**Calculated minimum optical phonon frequency, density and lattice parameter b of crystals of space group Pm that contain germanium**

Calculations with PET-OMat-S in UPET 0.3.1 give the minimum optical phonon frequency, density and lattice parameter b of 11 crystals of space group Pm that contain germanium, collected in the table.

<table>
<tr><th>crystal</th><th>min. optical phonon at Γ (cm⁻¹)</th><th>density (g/cm³)</th><th>b (Å)</th></tr>
<tr><td>PdIr3Ge4</td><td>75.7</td><td>12.51</td><td>3.68</td></tr>
<tr><td>Pd4Pt2SiGe2</td><td>32.9</td><td>11.93</td><td>3.64</td></tr>
<tr><td>TiPt7Si5Ge3</td><td>29.9</td><td>11.49</td><td>3.64</td></tr>
<tr><td>Co2Pt2SiGe3</td><td>75.3</td><td>10.66</td><td>3.59</td></tr>
<tr><td>PdRu3Ge4</td><td>87.1</td><td>9.47</td><td>3.14</td></tr>
<tr><td>Ni5Ir3Si6Ge2</td><td>67.6</td><td>9.05</td><td>3.49</td></tr>
<tr><td>Co3PtSi2Ge2</td><td>91.6</td><td>8.86</td><td>3.37</td></tr>
<tr><td>Co2Ni2SiGe</td><td>106.2</td><td>8.26</td><td>3.75</td></tr>
<tr><td>Co6Pd2Si7Ge</td><td>111.6</td><td>6.80</td><td>3.17</td></tr>
<tr><td>TiNiSiGe</td><td>83.7</td><td>5.96</td><td>2.96</td></tr>
<tr><td>Si4GeSnN8</td><td>98.9</td><td>4.15</td><td>3.04</td></tr>
</table>

The lattice parameter b spans from 2.96 Å for TiNiSiGe to 3.75 Å for Co2Ni2SiGe. Crystals with a higher density tend to have a larger lattice parameter b as well. The trend does not hold for Co2Pt2SiGe3 and Co2Ni2SiGe. Although the density of Co2Pt2SiGe3 is higher (10.66 g/cm³ versus 8.26 g/cm³), its lattice parameter b, 3.59 Å, is smaller than that of Co2Ni2SiGe, 3.75 Å.